### Mean nearest-neighbour distance and density of crystals of space group P-6m2 that contain germanium

For 13 crystals of space group P-6m2 that contain germanium we computed the mean nearest-neighbour distance and density with PBE in VASP, and the results are collected in the table. The mean atomic mass in the table is not a result of the calculations but follows directly from the formula.

```json
[
  {"crystal": "GeSnO4", "mean atomic mass (u)": 43, "mean nearest-neighbour distance (Å)": 1.7982, "density (g/cm³)": 2.765},
  {"crystal": "Cd3Ge3B2C2", "mean atomic mass (u)": 60, "mean nearest-neighbour distance (Å)": 2.2224, "density (g/cm³)": 6.239},
  {"crystal": "Nb3GeS4O", "mean atomic mass (u)": 55, "mean nearest-neighbour distance (Å)": 2.3472, "density (g/cm³)": 4.734},
  {"crystal": "Ni4SiGe", "mean atomic mass (u)": 56, "mean nearest-neighbour distance (Å)": 2.3542, "density (g/cm³)": 8.070},
  {"crystal": "Co2NiSiGe", "mean atomic mass (u)": 55, "mean nearest-neighbour distance (Å)": 2.3577, "density (g/cm³)": 7.431},
  {"crystal": "Zr4AlGeC2", "mean atomic mass (u)": 61, "mean nearest-neighbour distance (Å)": 2.4726, "density (g/cm³)": 5.951},
  {"crystal": "Pt4Si3Ge3", "mean atomic mass (u)": 108, "mean nearest-neighbour distance (Å)": 2.5272, "density (g/cm³)": 10.378},
  {"crystal": "YMn6Si3Ge2Sn", "mean atomic mass (u)": 59, "mean nearest-neighbour distance (Å)": 2.5415, "density (g/cm³)": 6.751},
  {"crystal": "InCu4Ge", "mean atomic mass (u)": 74, "mean nearest-neighbour distance (Å)": 2.5674, "density (g/cm³)": 8.246},
  {"crystal": "InPd4Ge", "mean atomic mass (u)": 102, "mean nearest-neighbour distance (Å)": 2.6452, "density (g/cm³)": 10.451},
  {"crystal": "Rh6GePb", "mean atomic mass (u)": 112, "mean nearest-neighbour distance (Å)": 2.7310, "density (g/cm³)": 12.177},
  {"crystal": "InAg4Ge", "mean atomic mass (u)": 103, "mean nearest-neighbour distance (Å)": 2.8060, "density (g/cm³)": 8.912},
  {"crystal": "InAu4Ge", "mean atomic mass (u)": 163, "mean nearest-neighbour distance (Å)": 2.8086, "density (g/cm³)": 14.019}
]
```

If you compare two crystals from the table, the one with the higher density usually also has the higher mean atomic mass. Compare Ni4SiGe with Zr4AlGeC2. Although Ni4SiGe has a higher density (8.070 g/cm³ versus 5.951 g/cm³), its mean atomic mass is lower (56 u versus 61 u). The atoms of Zr4AlGeC2 occupy 17.038 Å³ each on average, against 11.505 Å³ for Ni4SiGe. That extra room is enough to make Zr4AlGeC2 less dense, despite its heavier atoms. If we split the table into the 4 crystals that contain indium and the rest, the mean density comes out at 10.407 g/cm³ and 7.166 g/cm³ respectively. In the density column the two ends are InAu4Ge and GeSnO4: InAu4Ge has the highest density with 14.019 g/cm³, and GeSnO4 the lowest density with 2.765 g/cm³.